Calculated volume per atom and density across crystals of space group Pmma

The table lists the volume per atom and density of 9 crystals of space group Pmma, which we calculate with PBE in VASP 6.6.1. The formula alone fixes the mean atomic mass, so the calculations do not affect it.

<table>
<tr><th>crystal</th><th>mean atomic mass (u)</th><th>volume per atom (Å³)</th><th>density (g/cm³)</th></tr>
<tr><td>GaMo</td><td>82.8</td><td>15.3</td><td>9.0</td></tr>
<tr><td>KNa</td><td>31.0</td><td>53.8</td><td>1.0</td></tr>
<tr><td>LiOs</td><td>98.6</td><td>15.1</td><td>10.9</td></tr>
<tr><td>PtAs</td><td>135.0</td><td>16.7</td><td>13.4</td></tr>
<tr><td>ZrTa2N4</td><td>72.7</td><td>12.2</td><td>9.9</td></tr>
<tr><td>KZr</td><td>65.2</td><td>39.2</td><td>2.8</td></tr>
<tr><td>GaAs</td><td>72.3</td><td>19.3</td><td>6.2</td></tr>
<tr><td>NaY</td><td>55.9</td><td>33.7</td><td>2.8</td></tr>
<tr><td>MoGe</td><td>84.3</td><td>15.2</td><td>9.2</td></tr>
</table>

The table places PtAs at the top in density, with 13.4 g/cm³, and KNa at the bottom, with 1.0 g/cm³. Crystals with a higher density mostly have a higher mean atomic mass as well. One exception involves ZrTa2N4 and GaMo. The density of ZrTa2N4 is higher (9.9 g/cm³ against 9.0 g/cm³), but its mean atomic mass is lower (72.7 u against 82.8 u). With a volume per atom of 15.3 Å³ against 12.2 Å³, the atoms of GaMo take up more room than those of ZrTa2N4. This outweighs their greater mass and makes GaMo the less dense crystal. With PBE, volumes usually come out slightly large, and densities slightly small as a result.